**Crystals that contain oxygen: minimum direct gaps**

For 10 crystals that contain oxygen, the minimum direct gaps were calculated with r2SCAN, using GPAW 26.7.0. The results are given in the following table. Before these calculations, the structures were relaxed with r2SCAN+D3(BJ), which is not the method used here. Unlike the other columns, the mean atomic mass was not calculated but derived from the formula.

```
crystal	structure	mean atomic mass (u)	minimum direct gap (eV)
H2SeO3	P1	21.5	5.08
GaN5O14	I-4	18.2	2.10
MgHfO3	P4mm	50.2	3.00
SO2	Aea2	21.4	3.62
Bi2IClO2	Pmn2_1	102.1	2.44
H2SO3	P1	13.7	5.96
MgTiO3	P4mm	24.0	3.70
LiNbSe2O7	Cmcm	33.6	2.75
Si2H2O3	R-3	15.2	7.07
ZnSnO2	Pm	54.0	0.76
```

Among these crystals the minimum direct gap is largest for Si2H2O3 (7.07 eV) and smallest for ZnSnO2 (0.76 eV). As a tendency, the crystals whose mean atomic mass is higher show a smaller minimum direct gap. MgHfO3 and GaN5O14 do not follow the tendency. The mean atomic mass is 50.2 u for MgHfO3 and 18.2 u for GaN5O14, so higher for MgHfO3, while the minimum direct gap of MgHfO3 (3.00 eV) is larger than that of GaN5O14 (2.10 eV). Averaged over the 3 crystals that contain hydrogen, the minimum direct gap is 6.04 eV, against 2.62 eV for the remaining crystals.